### Volume per atom, formation energy and density of states near the Fermi level for a set of crystals of space group P4mm

The table below lists the volume per atom, formation energy and density of states near the Fermi level of 9 crystals of space group P4mm. All values were calculated with r2SCAN+rVV10 in VASP.

<table>
<tr><th>crystal</th><th>volume per atom (Å³)</th><th>formation energy (eV/atom)</th><th>DOS within 0.2 eV of the Fermi level (states/eV per atom)</th></tr>
<tr><td>In2BiSb</td><td>29.8</td><td>-0.0266</td><td>0.20</td></tr>
<tr><td>CdPbSe2</td><td>27.8</td><td>-0.4154</td><td>0.12</td></tr>
<tr><td>CdSnSe2</td><td>27.3</td><td>-0.2915</td><td>0.13</td></tr>
<tr><td>CdGeSe2</td><td>23.9</td><td>-0.0845</td><td>0.21</td></tr>
<tr><td>GeSnI2O2</td><td>22.1</td><td>-0.9645</td><td>0.34</td></tr>
<tr><td>SnPbBr2O2</td><td>20.4</td><td>-1.2186</td><td>0.46</td></tr>
<tr><td>CdCuPb2O4</td><td>15.7</td><td>-1.0390</td><td>0.23</td></tr>
<tr><td>KTiO3</td><td>14.6</td><td>-2.4863</td><td>0.51</td></tr>
<tr><td>GaAuO2</td><td>13.8</td><td>-0.3715</td><td>0.40</td></tr>
</table>

- The highest density of states near the Fermi level in the table belongs to KTiO3, at 0.51 states/eV per atom. At the other end, CdPbSe2 has the lowest density of states near the Fermi level, at 0.12 states/eV per atom.
- Crystals with a higher density of states near the Fermi level tend to have a smaller volume per atom, though the trend has exceptions.
- The trend does not hold for In2BiSb compared with CdPbSe2. Although In2BiSb has the higher density of states near the Fermi level, 0.20 states/eV per atom against 0.12 states/eV per atom, its volume per atom of 29.8 Å³ is larger than the 27.8 Å³ of CdPbSe2.